## Summary of effective electron mass and density for crystals of three elements

Using VASP with rev-vdW-DF2, we calculated the effective electron mass and density of 12 crystals of three elements. The table summarizes the values.

\begin{tabular}{lrrr}
\hline
crystal & structure & electron mass (mₑ) & density (g/cm³) \\
\hline
GaIn3S4 & P3m1 & 0.14 & 4.444 \\
MgSiO3 & R3m & 0.29 & 2.972 \\
Ge2TeSe & P2\_1/m & 0.22 & 5.660 \\
Sn3Se5S & P31m & 0.28 & 5.613 \\
Pb2SeS & P4/nmm & 0.13 & 7.808 \\
MnBi2Te4 & R-3m & 0.83 & 7.386 \\
SiGe3S8 & I-42m & 0.28 & 3.182 \\
ZnSnO2 & Cmc2\_1 & 0.23 & 6.513 \\
In2Ge2O5 & P-3m1 & 0.18 & 6.152 \\
MgGeO2 & Cmc2\_1 & 0.42 & 4.445 \\
Mo2Te3Se & Pmm2 & 0.57 & 7.479 \\
GeSn3O4 & I4mm & 0.28 & 5.999 \\
\hline
\end{tabular}

Of the crystals in the table, Pb2SeS has the highest density, at 7.808 g/cm³, and MgSiO3 has the lowest, at 2.972 g/cm³. The density does not follow the effective electron mass in any clear way across this set. Of the crystals in the table, 3 contain tellurium. Their mean density is 6.842 g/cm³, while the remaining crystals average 5.236 g/cm³.